## Point defects in crystals that contain cadmium compared by distance to the site's neighbours and change in volume per atom

We calculated the distance to the site's neighbours and change in volume per atom of 16 point defects in crystals that contain cadmium with MACE-MPA-0 in MACE 0.3.16, and the results are listed below.

| crystal | crystal structure | defect | mean distance to neighbours (Å) | change in volume (%) |
|---|---|---|---|---|
| Ga2CdSe4 | I-4 | 25% Si, −0.5% biaxial strain in the (001) plane | 2.334 | −1.3 |
| Cd3SeS2 | Cmc2_1 | 5.56% Al | 2.390 | −1.3 |
| MgZn2CdS4 | R3m | 25% P | 2.456 | 1.5 |
| Zn3Cd3SeS5 | P3m1 | P-doped, cell of 36 atoms | 2.480 | 0.4 |
| MgZnCdS3 | P3m1 | In-doped, cell of 36 atoms | 2.495 | −0.5 |
| Zn4Cd2Te3S3 | Cm | Ga-doped, cell of 36 atoms | 2.513 | −1.2 |
| CdSnAs2 | I-42d | Zn-doped, cell of 32 atoms | 2.524 | −1.4 |
| Cr2CdSe4 | spinel | Au-doped, cell of 28 atoms | 2.596 | −1.3 |
| ZnCdTe2 | P3m1 | Al-doped, +1.5% biaxial strain in the (0001) plane, cell of 36 atoms | 2.693 | 0.0 |
| Cd4Se3S | P3m1 | Te-doped, cell of 32 atoms | 2.809 | 1.3 |
| Cd4Te3Se | P-43m | 8.33% Bi | 2.856 | 0.4 |
| CdPb3S4 | Pmmm | 8.33% Sb | 2.865 | 0.7 |
| ZnCdPt2 | P4/mmm | In-doped, cell of 32 atoms | 2.921 | 0.1 |
| Cd5TeSe4 | I-4m2 | 25% Bi | 2.937 | 4.9 |
| CdHg5Te6 | P1 | 8.33% Bi | 3.002 | −0.5 |
| CaCdPb | P-62m | 11.1% Sc | 3.621 | −1.6 |

In this table, the change in volume per atom and the distance to the site's neighbours show no clear relation to each other. The change in volume per atom ranges from −1.6 % for CaCdPb with 11.1% Sc up to 4.9 % for Cd5TeSe4 with 25% Bi.